For each of 11 films with (11-20) faces, the table shows the density of states near the Fermi level and work function. These figures were computed with PBE, using VASP. Relaxation of the structures was done earlier, using LDA.

| crystal | crystal structure | film | DOS within 0.2 eV of the Fermi level (states/eV per atom) | work function (eV) |
|---|---|---|---|---|
| LaCo2Ge(11-20) | R-3m | 4.0 Å | 0.974 | 3.353 |
| AgAu2Sn(11-20) | P-6m2 | 8.3 Å | 0.318 | 4.313 |
| BaSi2(11-20) | P6/mmm | 6.1 Å | 0.452 | 3.265 |
| Si2GeC(11-20) | R3m | 6.6 Å | 0.319 | 4.491 |
| TiWC2(11-20) | R-3m | 9.1 Å | 0.369 | 4.185 |
| WN(11-20) | WC type | 7.1 Å | 0.602 | 4.484 |
| Sn2AsI(11-20) | R-3m | 6.4 Å | 0.353 | 4.257 |
| NiPd(11-20) | R-3m | 7.9 Å | 1.553 | 4.674 |
| Ge3C(11-20) | P3m1 | 3.6 Å | 0.154 | 4.327 |
| ZnPd(11-20) | R-3m | 5.7 Å | 0.447 | 4.589 |
| InNi4Sb(11-20) | P-6m2 | 6.3 Å | 0.843 | 4.555 |

Sorted by work function, the crystals show no orderly pattern in their densities of states near the Fermi level. Taken as a group, the 3 crystals that contain carbon have a mean density of states near the Fermi level of 0.281 states/eV per atom. The remaining crystals have a mean of 0.693 states/eV per atom. Among these crystals, NiPd(11-20) has the highest density of states near the Fermi level (1.553 states/eV per atom) and Ge3C(11-20) the lowest density of states near the Fermi level (0.154 states/eV per atom).